### Results for crystals that contain mercury: formation energy and band gap

For 15 crystals that contain mercury, the formation energy and band gap were calculated with r2SCAN using GPAW, and the results are given below. Unlike the other columns, the mean atomic mass comes directly from the formula, not from the calculations.

| crystal | formation energy (eV/atom) | band gap (eV) | mean atomic mass (u) |
|---|---|---|---|
| AgHg4Pd4 (I4/mmm) | -0.14 | 0.000 | 148 |
| Hg6Te5S (P-4m2) | -0.22 | 0.000 | 156 |
| Hg6Sb3As (R-3m) | 0.25 | 0.000 | 164 |
| HgBi3 (I4/mmm) | 0.19 | 0.000 | 207 |
| HgSnSe2 (R-3m) | -0.29 | 0.000 | 119 |
| Ag5Hg4 (I4/mmm) | 0.03 | 0.000 | 149 |
| HgAs2 (I4_122) | 0.01 | 0.000 | 117 |
| Zn2Hg2TeSe2S (P3m1) | -0.48 | 0.000 | 106 |
| Hg3Te2Se (I-4m2) | -0.24 | 0.000 | 156 |
| Cu2HgSiTe4 (Pmn2_1) | -0.16 | 0.438 | 108 |
| HgPb5S6 (P-6m2) | -0.49 | 0.454 | 119 |
| MgCdHg2SeS3 (Pm) | -0.72 | 0.726 | 89 |
| Cd3HgS4 (P3m1) | -0.68 | 0.982 | 83 |
| Mg2ZnCdHg2Te6 (Pmm2) | -0.60 | 1.121 | 116 |
| MgCd2HgS4 (P3m1) | -0.89 | 1.228 | 72 |

Of all entries, Hg6Sb3As has the highest formation energy, 0.25 eV/atom, and MgCd2HgS4 the lowest, -0.89 eV/atom. Most crystals with a higher mean atomic mass also show a higher formation energy, although the pattern is not strict. Against this tendency, Hg3Te2Se combines a higher mean atomic mass than HgAs2 (156 u against 117 u) with a formation energy that is lower (-0.24 eV/atom against 0.01 eV/atom). A further exception is HgPb5S6, which has a higher mean atomic mass than Cu2HgSiTe4 (119 u against 108 u) but a lower formation energy (-0.49 eV/atom against -0.16 eV/atom).